Using the unnamed code with PBEsol, I obtained the formation energy, volume per atom, density and net spin moment per atom of 9 crystals that contain nickel, listed in the table below.

\begin{tabular}{lrrrrr}
\hline
crystal & structure & formation energy (eV/atom) & volume per atom (Å³) & density (g/cm³) & net moment per atom (μB) \\
\hline
ZnCdNi4O8 & I-4 & -0.9476 & 10.24 & 6.26 & 0.281 \\
Y2CoNiO6 & P-6m2 & -2.1957 & 11.81 & 5.50 & 0.216 \\
Al2FeNi5 & I4/mmm & -0.3723 & 11.08 & 7.56 & 0.476 \\
NiWO4 & P2/c & -1.7090 & 10.39 & 8.17 & 0.333 \\
MnCoNi2 & Pmmm & 0.0056 & 10.66 & 9.01 & 0.000 \\
Ni7Pt & C2/m & -0.0233 & 11.06 & 11.37 & 0.599 \\
MnAl2Ni & P4/mmm & -0.4526 & 11.85 & 5.87 & 0.250 \\
TiNi4PbO8 & F-43m & -1.2158 & 10.83 & 6.76 & 0.553 \\
In2CoNi & P4/mmm & -0.0125 & 14.77 & 9.76 & 0.180 \\
\hline
\end{tabular}

As a rule, though with some exceptions, I find a higher density for crystals whose formation energy is higher. The tendency does not hold for MnAl2Ni and NiWO4. The formation energy of MnAl2Ni is higher (-0.4526 eV/atom, against -1.7090 eV/atom for NiWO4). Its density is lower (5.87 g/cm³, against 8.17 g/cm³). I find a mean density of 6.67 g/cm³ for the 4 crystals that contain oxygen, and 8.71 g/cm³ for the rest. The density ranges from 5.50 g/cm³ for Y2CoNiO6 to 11.37 g/cm³ for Ni7Pt.